## Calculated density and mean nearest-neighbour distance for crystals of space group I-42m

The table lists 9 crystals of space group I-42m. For each one it gives the density and mean nearest-neighbour distance. All values were calculated with SevenNet-l3i5+D3(BJ) in SevenNet.

\begin{tabular}{lrr}
\hline
crystal & density (g/cm³) & mean nearest-neighbour distance (Å) \\
\hline
NaMn2InTe4 & 4.703 & 2.7620 \\
ZnCd3Se4 & 6.105 & 2.6278 \\
ZrHf2TiS8 & 5.255 & 2.4537 \\
Cu2HgSnS4 & 5.656 & 2.3446 \\
AlGaAg2S4 & 4.339 & 2.3385 \\
Cu2ZnSnS4 & 4.673 & 2.3051 \\
NiSi3P4 & 3.235 & 2.1922 \\
LaAl2BiO6 & 7.643 & 2.0214 \\
Zr3GeO8 & 5.862 & 1.9604 \\
\hline
\end{tabular}

Zr3GeO8 has the smallest mean nearest-neighbour distance of all entries. NaMn2InTe4 has the largest mean nearest-neighbour distance. The mean nearest-neighbour distance does not tell you much about the density here. We see no clear trend.